The table lists formation energy, maximum zone-centre phonon frequency without LO shift, band gap and mean nearest-neighbour distance for 15 crystals that contain lithium. I calculated every value with r2SCAN, running the unnamed code.

<table>
<tr><th>crystal</th><th>structure</th><th>formation energy (eV/atom)</th><th>max. phonon at Γ, no LO shift (cm⁻¹)</th><th>band gap (eV)</th><th>mean nearest-neighbour distance (Å)</th></tr>
<tr><td>LiZnPt2</td><td>P4/mmm</td><td>-0.6046</td><td>457.8</td><td>0.000</td><td>2.575</td></tr>
<tr><td>LiAg</td><td>CsCl type</td><td>-0.1589</td><td>325.9</td><td>0.000</td><td>2.720</td></tr>
<tr><td>LiLaSi3</td><td>I4mm</td><td>-0.3373</td><td>474.0</td><td>0.000</td><td>2.630</td></tr>
<tr><td>LiCuS</td><td>P4_2/mmc</td><td>-0.8349</td><td>482.8</td><td>0.774</td><td>2.407</td></tr>
<tr><td>Li3N</td><td>ReO3 type</td><td>-0.4399</td><td>679.1</td><td>1.185</td><td>1.931</td></tr>
<tr><td>LiAuTe</td><td>Fddd</td><td>-0.5829</td><td>299.3</td><td>1.512</td><td>2.676</td></tr>
<tr><td>LiGe2BiO6</td><td>P4/mmm</td><td>-1.5758</td><td>881.5</td><td>1.679</td><td>2.009</td></tr>
<tr><td>LiCuBrCl</td><td>P3m1</td><td>-1.1866</td><td>367.6</td><td>1.698</td><td>2.384</td></tr>
<tr><td>Li2TaNbO6</td><td>P4/mmm</td><td>-2.6946</td><td>920.2</td><td>2.120</td><td>2.124</td></tr>
<tr><td>LiAl2AgSe4</td><td>I-4</td><td>-1.0067</td><td>367.8</td><td>2.612</td><td>2.449</td></tr>
<tr><td>LiGaSiSe4</td><td>I-4</td><td>-0.8267</td><td>428.4</td><td>3.122</td><td>2.343</td></tr>
<tr><td>LiAlS2</td><td>I-42d</td><td>-1.4949</td><td>440.9</td><td>4.027</td><td>2.305</td></tr>
<tr><td>LiGeBO4</td><td>I-4</td><td>-2.2595</td><td>924.1</td><td>5.510</td><td>1.587</td></tr>
<tr><td>LiBr</td><td>rock salt</td><td>-1.8281</td><td>158.8</td><td>5.873</td><td>2.740</td></tr>
<tr><td>LiAlO2</td><td>R-3m</td><td>-2.9698</td><td>732.9</td><td>7.467</td><td>1.956</td></tr>
</table>

- Averaged over the 3 crystals that contain aluminium, the band gap comes to 4.702 eV. For the rest it is 1.956 eV.
- Crystals with a larger band gap mostly have a lower formation energy, though not in every case.
- LiGaSiSe4 and LiGe2BiO6 go the other way. The band gap is 3.122 eV for LiGaSiSe4 and 1.679 eV for LiGe2BiO6, so larger for LiGaSiSe4, but the formation energy of LiGaSiSe4 is higher, -0.8267 eV/atom against -1.5758 eV/atom.